# The minimum direct gap and surface energy of films with (11-20) faces that contain selenium from calculation

The table below collects the minimum direct gap and surface energy of 9 films with (11-20) faces that contain selenium, all of which were calculated at the PBEsol level with the unnamed code.

```
crystal            crystal structure    film  minimum direct gap (eV)  surface energy (J/m²)
ScInSe2(11-20)                   R3m   7.6 Å                     0.69                  0.533
MgZn4SeS4(11-20)                 R3m   7.7 Å                     2.42                  0.490
Cd2TeSe(11-20)                  P3m1  13.3 Å                     1.11                  0.230
Zn2Cd2SeS3(11-20)                R3m   8.0 Å                     1.80                  0.397
MgZn4Se4S(11-20)                 R3m   4.0 Å                     2.51                  0.335
ZnHg4Te4Se(11-20)                R3m   9.0 Å                     0.74                  0.170
BeCdHgSe3(11-20)                P3m1   6.1 Å                     1.49                  0.234
SnPb4Se5(11-20)                 R-3m   8.6 Å                     0.83                  0.352
ZnHgTeSe(11-20)                 P3m1   4.3 Å                     2.09                  0.118
```

At one end of the range of minimum direct gaps stands MgZn4Se4S(11-20) with 2.51 eV, at the other ScInSe2(11-20) with 0.69 eV. Across the table, the surface energy and the minimum direct gap appear largely unrelated. For the 3 crystals that contain sulfur, the mean minimum direct gap comes to 2.24 eV, and for the remaining crystals to 1.16 eV.